# Table: substitution energy and distance to the site's neighbours of zinc-doped crystals that contain phosphorus

Using GPAW 26.7.0 at the PBE level, we calculated the substitution energy and distance to the site's neighbours of 10 zinc-doped crystals that contain phosphorus. The values are listed below.

```
crystal    crystal structure                                                                defect  substitution energy (eV)  mean distance to neighbours (Å)
Li3PSe4                I-42m                                            Zn-doped, cell of 32 atoms                       1.7                           2.4892
AlP              zinc blende                                            Zn-doped, cell of 54 atoms                       1.6                           2.3883
Al2AsP                  P3m1                                            Zn-doped, cell of 36 atoms                       1.3                           2.4398
AlIn2AsP2               P3m1  Zn-doped, +1.5% biaxial strain in the (0001) plane, cell of 24 atoms                       1.2                           2.4957
AlCuGe2P4                I-4                                            Zn-doped, cell of 32 atoms                       0.9                           2.3739
AlInP2                   R3m                                            Zn-doped, cell of 28 atoms                       0.5                           2.3797
Al2B3P5                  R3m                                            Zn-doped, cell of 30 atoms                       0.5                           2.2852
In3AsP2                 P3m1                                            Zn-doped, cell of 24 atoms                       0.5                           2.4632
InBP2                  P-4m2                                            Zn-doped, cell of 32 atoms                      -0.7                           2.3668
In2BAs2P               I-4m2                                            Zn-doped, cell of 30 atoms                      -2.4                           2.5759
```

For this set of crystals, the distance to the site's neighbours neither rises nor falls consistently with the substitution energy. Zn-doped Li3PSe4 has the highest substitution energy in the table, at 1.7 eV, whereas the lowest substitution energy belongs to Zn-doped In2BAs2P, at -2.4 eV. Averaged over the 3 crystals that contain boron, the substitution energy is -0.9 eV. The remaining crystals average 1.1 eV.

The defect energies are for neutral defects, with atoms exchanged with the pure elements.